### Computed Young's modulus, longitudinal speed of sound and transverse speed of sound of crystals that contain lithium

Below are 15 crystals that contain lithium. Their Young's modulus, longitudinal speed of sound and transverse speed of sound come from calculations with MACE-MPA-0, run in MACE 0.3.16.

| crystal | structure | Young's modulus (GPa) | longitudinal speed of sound (km/s) | transverse speed of sound (km/s) |
|---|---|---|---|---|
| LiLa2ZnTl2 | P-6m2 | 58.05 | 2.92 | 1.70 |
| LiAg2Sn | Pm-3m | 42.32 | 3.16 | 1.42 |
| Li2AlInTe4 | I-4 | 32.60 | 3.16 | 1.71 |
| LiAu2Pt | P2/m | 91.94 | 3.26 | 1.50 |
| LiCrAsI | P3m1 | 40.14 | 3.38 | 1.78 |
| Li2MgPb | P6_3/mmc | 45.27 | 3.44 | 2.02 |
| NaLiY2Se4 | C2/m | 56.53 | 3.94 | 2.27 |
| KLiBi2O6 | R3 | 93.01 | 4.16 | 2.39 |
| Li2CoSnS4 | I-42m | 43.20 | 4.36 | 2.29 |
| Li9Sb2As | Immm | 66.53 | 4.77 | 2.98 |
| BaLi4N2 | I4_1/amd | 55.39 | 4.93 | 2.66 |
| Li4MgPbO4 | C2/m | 94.71 | 5.24 | 2.89 |
| Li5HfAs2N | P4/mmm | 119.84 | 5.41 | 3.20 |
| Li2TaAsO6 | P4/m | 260.71 | 7.19 | 4.33 |
| Li2NbSbO6 | R-3 | 223.15 | 7.20 | 4.32 |

For the Young's modulus, the two ends of the range are Li2TaAsO6 and Li2AlInTe4. Li2TaAsO6 sits at the top with 260.71 GPa, and Li2AlInTe4 sits at the bottom with 32.60 GPa. On the whole, a higher Young's modulus goes with a higher transverse speed of sound in this table. A few crystals may not follow this. LiAu2Pt and Li2CoSnS4 go against this tendency. LiAu2Pt has the higher Young's modulus of the two (91.94 GPa and 43.20 GPa), but its transverse speed of sound of 1.50 km/s is lower than that of Li2CoSnS4, which is 2.29 km/s. Of the crystals in the table, 4 contain oxygen. These have a mean Young's modulus of 167.89 GPa. The other crystals have a mean of 59.26 GPa.